Calculated densities of states near the Fermi level for 10 crystals that contain cobalt (rSCAN, VASP). These calculations use geometries relaxed earlier with PBE. Mean atomic masses were taken from the formulae and are not outputs of the runs.

\begin{tabular}{lrr}
\hline
crystal & DOS within 0.2 eV of the Fermi level (states/eV per atom) & mean atomic mass (u) \\
\hline
Al5Co2Pt3 (C2/m) & 0.4 & 84 \\
Fe2Co3Pt3 (P-4m2) & 0.6 & 109 \\
AlCo2Ag2As (P3m1) & 0.5 & 73 \\
TaNbCo6 (P-6m2) & 0.9 & 78 \\
FeCoPd2 (Cmmm) & 0.7 & 82 \\
Li2ScTaCo4 (R-3m) & 0.7 & 59 \\
CoPtSe2 (R-3m) & 0.7 & 103 \\
RbKCo2F6 (Fm-3m) & 1.5 & 36 \\
CoNi3Si2Ge2 (Pm) & 0.3 & 55 \\
MnGaCo2 (Heusler) & 0.7 & 61 \\
\hline
\end{tabular}

The density of states near the Fermi level does not follow the mean atomic mass in any obvious way across these crystals. RbKCo2F6 has the highest density of states near the Fermi level, at 1.5 states/eV per atom. CoNi3Si2Ge2 has the lowest, at 0.3 states/eV per atom.